# Density and mean nearest-neighbour distance across crystals that contain sulfur

The table lists density and mean nearest-neighbour distance for 15 crystals that contain sulfur, calculated with PET-OMat-S in UPET. Mean atomic mass follows directly from composition and needs no calculation.

| crystal | structure | mean atomic mass (u) | density (g/cm³) | mean nearest-neighbour distance (Å) |
|---|---|---|---|---|
| Pb7Te2S5 | C2/m | 133 | 7.539 | 3.014 |
| NaS | CsCl type | 28 | 2.322 | 2.946 |
| HfS2 | fluorite | 81 | 6.661 | 2.698 |
| HgSnS2 | P-4m2 | 96 | 5.179 | 2.674 |
| YAuS2 | P3m1 | 87 | 5.891 | 2.572 |
| Cs2MnFeS4 | Imm2 | 63 | 3.542 | 2.509 |
| HfNbPb2S6 | Pmm2 | 88 | 5.691 | 2.484 |
| TlMo6S8 | R-3 | 69 | 5.832 | 2.441 |
| Zn5Hg2TeS6 | R3m | 75 | 5.333 | 2.419 |
| In2NiS4 | spinel | 60 | 4.721 | 2.377 |
| CoSbS | Pmn2_1 | 71 | 6.847 | 2.357 |
| TaNbS5 | I4mm | 62 | 2.959 | 2.337 |
| Cr2CuS4 | spinel | 42 | 4.138 | 2.297 |
| CrCuS2 | R3m | 45 | 4.534 | 2.291 |
| KBS2 | R3m | 29 | 2.317 | 2.135 |

In most pairs of crystals, the one with the higher mean atomic mass also has the higher density. HgSnS2 and CoSbS break the pattern. Mean atomic mass: 96 u for HgSnS2, 71 u for CoSbS. Density: 5.179 g/cm³ for HgSnS2, 6.847 g/cm³ for CoSbS, so the density of HgSnS2 is lower. HgSnS2 is less dense than CoSbS although its atoms are heavier. The reason is space: its volume per atom is 30.7 Å³, against 17.2 Å³ for CoSbS. Density is mean atomic mass over volume per atom, so the extra room decides it. The highest density in the table belongs to Pb7Te2S5 (7.539 g/cm³), the lowest to KBS2 (2.317 g/cm³).